Calculations with PBE+D4 in CP2K 2026.2 yield the minimum direct gaps for 14 crystals of three elements. These values make up the table. The structures used here come from an earlier relaxation with PBEsol. No calculation enters the mean atomic mass. It is derived from the formula of each crystal.

```
crystal   structure  mean atomic mass (u)  minimum direct gap (eV)
Si2N2O       Cmc2_1                    20                      5.1
SrSi6N8        Imm2                    25                      3.6
Ba2SiO4        Pnma                    52                      5.0
AlBiO3          R3c                    57                      2.9
Zn2SeS         P3m1                    60                      1.5
CdZnS2         P3m1                    60                      1.4
Ga2AsP           Cm                    61                      1.1
BaGa2As2     P2_1/c                    85                      1.3
CsCuBr3      C222_1                    87                      0.4
CsGaSe3      P2_1/c                    88                      1.7
CsSrBr3        Pnma                    92                      4.7
Ba2ZnAs2       Ibam                    98                      0.7
CsCuI3       C222_1                   115                      0.4
CdHg2Te3         C2                   149                      0.6
```

For the 3 crystals that contain silicon, the mean minimum direct gap is 4.6 eV. It is 1.5 eV for all other crystals. On the whole, the crystals with the higher mean atomic mass are those with the smaller minimum direct gap. Compare CsSrBr3 with CdZnS2. The mean atomic mass is 92 u for CsSrBr3 and 60 u for CdZnS2. The minimum direct gap, however, is 4.7 eV for CsSrBr3 and 1.4 eV for CdZnS2, so it is larger for CsSrBr3.